### A table of films with (010) faces with minimum direct gap and ionisation energy

So we have 11 films with (010) faces. For each, the table shows the minimum direct gap and ionisation energy, calculated with HSE06@PBE. The code was GPAW. One thing to know: the crystal structures came from an earlier relaxation with r2SCAN.

| crystal | crystal structure | film | minimum direct gap (eV) | ionisation energy (eV) |
|---|---|---|---|---|
| Nb2O5(010) | Pmmn | 6.4 Å | 4.821 | 7.016 |
| CdBiS2Br(010) | C2/m | 4.0 Å | 3.322 | 6.973 |
| Ag2S(010) | Cmcm | 6.9 Å | 2.985 | 6.789 |
| MgZnO2(010) | Pmc2_1 | 16.8 Å | 3.471 | 6.512 |
| Zn3SeS2(010) | Imm2 | 11.6 Å | 3.039 | 6.506 |
| Cd5Se2S3(010) | Cm | 6.3 Å | 2.467 | 6.382 |
| CaH2(010) | Pnma | 3.6 Å | 5.040 | 6.173 |
| Al2PN(010) | Cm | 5.2 Å | 2.919 | 6.117 |
| Al5SbAs3P(010) | Cm | 4.1 Å | 2.619 | 6.054 |
| GaIn3P4(010) | Cm | 6.1 Å | 1.908 | 5.911 |
| AlGa2As2P(010) | Imm2 | 4.0 Å | 2.484 | 5.831 |

Put the ionisation energy next to the minimum direct gap. Mostly, when one goes up, so does the other. Here's an exception. The ionisation energy of Ag2S(010), 6.789 eV, is higher than the 6.173 eV of CaH2(010). Even so, the minimum direct gap of Ag2S(010) is smaller: 2.985 eV, where CaH2(010) has 5.040 eV. Same thing with Cd5Se2S3(010) and Al2PN(010). Look at ionisation energy first. Cd5Se2S3(010) is at 6.382 eV and Al2PN(010) is at 6.117 eV, so Cd5Se2S3(010) has the higher ionisation energy. Now minimum direct gap. Cd5Se2S3(010) is at 2.467 eV and Al2PN(010) is at 2.919 eV. So the minimum direct gap of Cd5Se2S3(010) is smaller. Nb2O5(010) and CdBiS2Br(010) have nearly equal ionisation energies, 7.016 eV and 6.973 eV. Their minimum direct gaps differ clearly, 4.821 eV and 3.322 eV. The minimum direct gap runs from 1.908 eV for GaIn3P4(010) up to 5.040 eV for CaH2(010).